### Band gaps across crystals that contain aluminium

Below are band gaps of 7 crystals that contain aluminium. The values come from r2SCAN+D4 calculations run in VASP. Before this step, each structure was relaxed with PBEsol. Mean atomic mass is not a calculated result. It follows from the formula.

```
crystal           band gap (eV)  mean atomic mass (u)
Al2O3 (C2/m)                5.5                  20.4
RbAlO2 (Fd-3m)              4.2                  36.1
Al3Ga2B3N8 (Pm)             4.0                  22.8
AlGa3O6 (Cm)                3.5                  33.2
AlInHgSe4 (I-4)             1.4                  94.0
AlGaSe3 (Cm)                1.1                  66.7
LuAl3 (P6_3/mmc)            0.0                  64.0
```

In most pairs of crystals, the one with the larger band gap has the lower mean atomic mass. AlInHgSe4 and LuAl3 break the pattern. Band gap: 1.4 eV for AlInHgSe4, 0.0 eV for LuAl3. Mean atomic mass: 94.0 u for AlInHgSe4, 64.0 u for LuAl3, so the mean atomic mass of AlInHgSe4 is higher.